# Calculated density, formation energy and mean nearest-neighbour distance of crystals that contain carbon

I calculated the density, formation energy and mean nearest-neighbour distance of 11 crystals that contain carbon with MACE-MPA-0, using MACE 0.3.16, and put the results in the table below. The mean atomic mass isn't a calculated result. It follows directly from the formula.

```
crystal	structure	density (g/cm³)	formation energy (eV/atom)	mean atomic mass (u)	mean nearest-neighbour distance (Å)
GeSn8C	Imm2	5.84	0.2890	103.4	2.630
Cs2PtC2	P-3m1	5.35	-0.1315	97.0	2.258
Ta2WC3	Immm	14.66	-0.3656	97.0	2.210
Hf2BC	R-3m	11.77	-0.6952	95.0	2.351
Ru2CO	P-6m2	9.44	0.0554	57.5	2.083
ZrNbCN	R3m	7.38	-1.0850	52.5	2.256
Si4Ge3C	Amm2	3.82	0.2254	42.8	2.175
Ga4CO4	Cmc2_1	4.66	-1.4017	39.4	1.904
KTi2PC	P4mm	2.75	-0.4349	35.6	2.298
CaAsCN	R3m	2.73	-0.3576	35.3	1.707
VSi4C5	R3m	3.44	-0.1686	22.3	1.904
```

The mean nearest-neighbour distance and the mean atomic mass follow each other fairly well: a larger mean nearest-neighbour distance mostly means a higher mean atomic mass, with some exceptions. One case that doesn't fit is KTi2PC compared with Ru2CO. The mean nearest-neighbour distance of KTi2PC is 2.298 Å and that of Ru2CO is 2.083 Å, but the mean atomic mass of KTi2PC (35.6 u) is lower than the 57.5 u of Ru2CO. Ta2WC3 and Si4Ge3C are a good example that a similar mean nearest-neighbour distance doesn't mean a similar mean atomic mass. The mean nearest-neighbour distance values are 2.210 Å and 2.175 Å, the mean atomic mass values 97.0 u and 42.8 u. The mean nearest-neighbour distance ranges from 1.707 Å for CaAsCN up to 2.630 Å for GeSn8C.